Table of minimum optical phonon frequency, density and maximum zone-centre phonon frequency without LO shift for crystals of space group P4mm that contain oxygen

The table lists minimum optical phonon frequency, density and maximum zone-centre phonon frequency without LO shift for 9 crystals of space group P4mm that contain oxygen. All values were calculated with SevenNet-l3i5 in SevenNet.

| crystal | min. optical phonon at Γ (cm⁻¹) | density (g/cm³) | max. phonon at Γ, no LO shift (cm⁻¹) |
|---|---|---|---|
| TaNb2PO10 | -211.18 | 3.9 | 1034.7 |
| Sr2TiPbO6 | 54.96 | 5.8 | 793.1 |
| CaTaNO2 | 82.27 | 6.5 | 759.9 |
| SrTaNO2 | 94.42 | 7.6 | 697.5 |
| BaTaNO2 | 118.88 | 8.4 | 663.9 |
| NaNbBi2O6 | -144.97 | 6.9 | 656.6 |
| ZrNbPb2O6 | -59.23 | 7.9 | 633.4 |
| AuSbO2 | 32.45 | 9.8 | 464.8 |
| CuBiO2 | 100.96 | 8.6 | 345.7 |

The highest density is that of AuSbO2, at 9.8 g/cm³. The lowest density is that of TaNb2PO10, at 3.9 g/cm³. A higher maximum zone-centre phonon frequency without LO shift mostly goes with a lower density in this table. Compare SrTaNO2 with NaNbBi2O6. SrTaNO2 has the higher maximum zone-centre phonon frequency without LO shift (697.5 cm⁻¹ against 656.6 cm⁻¹), but its density is higher (7.6 g/cm³ against 6.9 g/cm³). Negative frequencies in the table are imaginary frequencies. Where one appears, the structure is not stable in this form.